Calculated outward shift of the neighbours and density of states near the Fermi level for yttrium vacancies

The numbers below are calculated, not measured: outward shift of the neighbours and density of states near the Fermi level for 18 yttrium vacancies, obtained with PBEsol in VASP.

| crystal | crystal structure | defect | mean outward shift of neighbours (Å) | DOS within 0.4 eV of the Fermi level (states/eV per atom) |
|---|---|---|---|---|
| YC2 | I4/mmm | Y vacancy, cell of 23 atoms | 0.047 | 0.21 |
| YHg | CsCl type | Y vacancy, cell of 31 atoms | 0.045 | 0.91 |
| YMg2 | P6_3/mmc | Y vacancy, cell of 35 atoms | 0.021 | 1.06 |
| YTiGe | P4/nmm | Y vacancy, cell of 23 atoms | 0.012 | 1.12 |
| YAs | rock salt | Y vacancy, cell of 31 atoms | 0.009 | 0.28 |
| YB2 | P6/mmm | Y vacancy, cell of 23 atoms | 0.004 | 0.32 |
| YB2C2 | P4/mbm | Y vacancy, cell of 39 atoms | 0.003 | 0.13 |
| YRu2Si2 | I4/mmm | Y vacancy, cell of 24 atoms | 0.000 | 0.52 |
| YNi2Si2 | I4/mmm | Y vacancy, cell of 24 atoms | -0.005 | 0.63 |
| YB6 | Pm-3m | Y vacancy, cell of 27 atoms | -0.009 | 0.06 |
| Y2MgGe2 | P4/mbm | Y vacancy, cell of 29 atoms | -0.028 | 0.43 |
| YSb | rock salt | Y vacancy, cell of 31 atoms | -0.045 | 0.29 |
| Y2CoRu3 | R-3m | Y vacancy, cell of 23 atoms | -0.046 | 1.24 |
| YRh2 | cubic Laves | Y vacancy, cell of 23 atoms | -0.058 | 0.78 |
| YSe | rock salt | Y vacancy, cell of 31 atoms | -0.059 | 0.46 |
| LiYCu4 | F-43m | Y vacancy, cell of 23 atoms | -0.088 | 0.50 |
| YAl3 | P6_3/mmc | Y vacancy, cell of 23 atoms | -0.150 | 0.42 |
| Y2Pt2SiTe | R3m | Y vacancy (10-fold site), cell of 23 atoms | -0.270 | 0.32 |

The highest density of states near the Fermi level in the table belongs to the Y vacancy in Y2CoRu3 (1.24 states/eV per atom). The lowest belongs to the Y vacancy in YB6 (0.06 states/eV per atom). There is no clear trend linking outward shift of the neighbours and density of states near the Fermi level among the entries here. If you take the 3 entries that contain boron, their density of states near the Fermi level averages 0.17 states/eV per atom. For the others the average is 0.61 states/eV per atom.